# Crystals of space group C2/m that contain selenium: calculated band gap, formation energy and density

In the following table you will find 13 crystals of space group C2/m that contain selenium together with their band gap, formation energy and density. All of these numbers were calculated with vdW-DF-C09 in SIESTA.

| crystal | band gap (eV) | formation energy (eV/atom) | density (g/cm³) |
|---|---|---|---|
| ZrHf2Se2S4 | 0.46 | -1.702 | 5.999 |
| ZrHf2Se6 | 0.22 | -1.407 | 6.951 |
| HfPtSe2S2 | 0.00 | -0.980 | 7.803 |
| ZrPtSe2S2 | 0.00 | -0.977 | 6.658 |
| TiPtSe2S2 | 0.00 | -0.862 | 6.458 |
| TiSn2Se2S4 | 0.00 | -0.763 | 4.666 |
| Sn3Se2S4 | 0.62 | -0.516 | 4.924 |
| PtSnSe2S2 | 0.00 | -0.512 | 6.889 |
| CdSn3Se4 | 0.00 | -0.475 | 6.174 |
| BiSeS | 0.59 | -0.428 | 7.019 |
| GeSnBi4Se8 | 0.19 | -0.421 | 7.192 |
| SbSeS | 0.57 | -0.332 | 5.255 |
| PSeS | 0.36 | -0.100 | 3.735 |

The density ranges from 3.735 g/cm³ for PSeS to 7.803 g/cm³ for HfPtSe2S2. The formation energy and the density do not appear to be related in any clear way here. Sn3Se2S4 and PtSnSe2S2 have nearly the same formation energy, -0.516 eV/atom and -0.512 eV/atom, but clearly different densities: 4.924 g/cm³ and 6.889 g/cm³.